**The ionisation energy and energy above the bulk of sheets that contain antimony**

For this exercise, the ionisation energy and energy above the bulk of 12 sheets that contain antimony were calculated with r2SCAN+D3(BJ), using VASP, and collected in the table below.

\begin{tabular}{lrrr}
\hline
crystal & form & ionisation energy (eV) & energy above the bulk (J/m²) \\
\hline
SbBr3 & 4 layers & 6.9 & 0.16 \\
YSbI6 & single layer & 6.5 & 0.17 \\
BiSbI6 & single layer & 6.4 & 0.17 \\
SbI3 & 2 layers & 6.2 & 0.19 \\
SbAsI6 & single layer & 6.2 & 0.19 \\
BiSb3Se6 & single layer & 5.7 & 0.32 \\
Sb2TeSe2 & single layer & 5.6 & 0.35 \\
InSbS & single layer & 5.5 & 0.30 \\
Bi5SbTe9 & single layer & 5.4 & 0.31 \\
Bi2Sb2Te5Se & single layer & 5.3 & 0.30 \\
BiSbTe2Se & single layer & 5.3 & 0.31 \\
Sb4Te5Se & single layer & 5.0 & 0.33 \\
\hline
\end{tabular}

The table showed a tendency for the energy above the bulk to be lower in crystals whose ionisation energy was higher. For BiSb3Se6 compared with Bi2Sb2Te5Se, the tendency was reversed. The ionisation energy was 5.7 eV against 5.3 eV, while the energy above the bulk was 0.32 J/m² against 0.30 J/m², so BiSb3Se6 had the higher ionisation energy and still the higher energy above the bulk. We also recorded an exception for Sb2TeSe2 against BiSbTe2Se. With ionisation energy values of 5.6 eV and 5.3 eV, Sb2TeSe2 was the one with the higher ionisation energy, but its energy above the bulk (0.35 J/m²) was higher than that of BiSbTe2Se (0.31 J/m²). Averaged over the 4 crystals that contain iodine, the energy above the bulk was 0.18 J/m². The remaining crystals averaged 0.30 J/m². Reading down the column, we found the highest energy above the bulk for Sb2TeSe2 (0.35 J/m²) and the lowest energy above the bulk for SbBr3 (0.16 J/m²).